# Crystals that contain gallium compared by effective electron mass and minimum direct gap

This table gives the effective electron mass and minimum direct gap of 9 crystals that contain gallium. The figures were calculated, using MS2 within GPAW 26.7.0. Note for reference: the atomic positions and cells were relaxed with PBE before these calculations were run. The column of mean atomic masses needs no calculation, since it comes straight from the formula.

| crystal | mean atomic mass (u) | electron mass (mₑ) | minimum direct gap (eV) |
|---|---|---|---|
| LiGaS2 (I-42d) | 35.2 | 0.376 | 3.3 |
| AlGaIn2O6 (P-6m2) | 42.2 | 0.221 | 2.1 |
| GaAlAs2 (P3m1) | 61.6 | 0.086 | 1.2 |
| AlGa6As5P2 (Cm) | 63.0 | 0.076 | 1.2 |
| AlGa2BAs4 (Pm) | 59.6 | 0.210 | 1.0 |
| Ga4As3P (Amm2) | 66.8 | 0.057 | 0.9 |
| GaIn3S6 (R3) | 60.7 | 0.084 | 0.8 |
| Ga8As7P (Pm) | 69.6 | 0.046 | 0.8 |
| GaCuAsCl (I2_12_12_1) | 60.9 | 0.101 | 0.5 |

Of the crystals listed, LiGaS2 has the largest effective electron mass (0.376 mₑ) and Ga8As7P the smallest (0.046 mₑ). As a general trend, a crystal with a higher mean atomic mass tends to have a smaller effective electron mass. The trend does not hold for GaAlAs2 and GaIn3S6. Although the mean atomic mass of GaAlAs2 is higher (61.6 u against 60.7 u), its effective electron mass of 0.086 mₑ is larger than the 0.084 mₑ of GaIn3S6. If we separate out the 6 crystals that contain arsenic, their mean effective electron mass comes to 0.096 mₑ, compared with 0.227 mₑ for the rest.